Crystals of space group Cm: mean nearest-neighbour distance, formation energy and density

For 9 crystals of space group Cm, the mean nearest-neighbour distance, formation energy and density listed here come from calculations with MACE-MPA-0, carried out in MACE 0.3.16. One column stands apart: the mean atomic mass is read off the formula, not obtained from the calculations.

```
crystal      mean nearest-neighbour distance (Å)  formation energy (eV/atom)  mean atomic mass (u)  density (g/cm³)
LuY2ScO6                                  2.1433                      −3.627                  49.4             5.71
Al3InAs3N                                 2.3039                      −0.310                  54.3             4.22
Zn4SeS3                                   2.3712                      −0.786                  54.6             4.30
Ge7SnC4                                   1.9423                       0.514                  56.3             5.72
Zn4Se3O                                   2.2405                      −0.821                  64.3             5.26
ZnCd3S4                                   2.4666                      −0.680                  66.4             4.47
Al2GaIn2As5                               2.5182                      −0.345                  72.8             4.69
Ge2SnTe3                                  2.8869                      −0.169                 107.8             5.90
Ni3Au2Sn2                                 2.5737                      −0.093                 115.3            11.22
```

The largest mean nearest-neighbour distance in the table belongs to Ge2SnTe3, at 2.8869 Å, while Ge7SnC4 sits at the other end with 1.9423 Å. As a rule, crystals with a higher mean atomic mass here also have a larger mean nearest-neighbour distance, though the pattern is not without exceptions.

The trend does not always hold. Ge7SnC4 has a higher mean atomic mass than Al3InAs3N (56.3 u against 54.3 u), yet its mean nearest-neighbour distance is smaller: 1.9423 Å compared with 2.3039 Å. Likewise, the mean atomic mass of Zn4Se3O is higher than that of Zn4SeS3, 64.3 u against 54.6 u, and still its mean nearest-neighbour distance is smaller, with 2.2405 Å for Zn4Se3O compared with 2.3712 Å for Zn4SeS3.